# Table of mean nearest-neighbour distance and density for crystals that contain sulfur

I have now computed mean nearest-neighbour distance and density for 15 crystals that contain sulfur with LDA, running SIESTA, and the results are collected in the following table. The mean atomic mass column is taken from the formulas and not from any of the runs.

| crystal | structure | mean nearest-neighbour distance (Å) | mean atomic mass (u) | density (g/cm³) |
|---|---|---|---|---|
| W2Se3S | P3m1 | 2.49 | 106.11 | 9.4 |
| In2SeS | P2_1/m | 2.60 | 85.17 | 6.1 |
| TiSnSe2S2 | P2/m | 2.51 | 64.77 | 5.0 |
| Mo6PbS8 | R-3 | 2.41 | 69.29 | 6.4 |
| W2Mo2Se7S | P3m1 | 2.51 | 95.37 | 8.2 |
| In4Se3S | P-6m2 | 2.61 | 91.03 | 5.5 |
| As2S3 | R-3m | 2.53 | 49.20 | 4.3 |
| MoSeS | Pm | 2.43 | 68.99 | 6.2 |
| BiSb2AsTe4S2 | Cm | 2.76 | 110.19 | 6.5 |
| ZnCdSeS | P3m1 | 2.43 | 72.21 | 5.2 |
| Li2Nb3TeS6 | Amm2 | 2.47 | 51.05 | 4.5 |
| Sn4TeSe2S | Pmm2 | 2.91 | 99.06 | 6.1 |
| Sn4TeSe2S5 | Cm | 2.63 | 76.72 | 5.1 |
| Cd2Sn2Se3S | R3m | 2.82 | 91.40 | 6.5 |
| Re4Te2Se3S3 | Pm | 2.46 | 111.09 | 9.5 |

I find the highest density for Re4Te2Se3S3, at 9.5 g/cm³, and the lowest density for As2S3, at 4.3 g/cm³. On the whole, a higher mean atomic mass is mostly found in the crystals whose density is higher.

I note an exception in Mo6PbS8 compared with In4Se3S: its density is higher (6.4 g/cm³ versus 5.5 g/cm³), while its mean atomic mass is lower (69.29 u versus 91.03 u). I find In4Se3S to be the less dense crystal despite its heavier atoms. Each atom takes up more room (27.4 Å³ for In4Se3S, 17.9 Å³ for Mo6PbS8), and because density is the mean atomic mass divided by the volume per atom, the extra room outweighs the extra mass. Although Mo6PbS8 (6.4 g/cm³) and BiSb2AsTe4S2 (6.5 g/cm³) are nearly equal in density, they differ clearly in mean atomic mass, with 69.29 u and 110.19 u respectively.

These results do not establish that all of the crystals can be made. Some of them exist so far only on paper.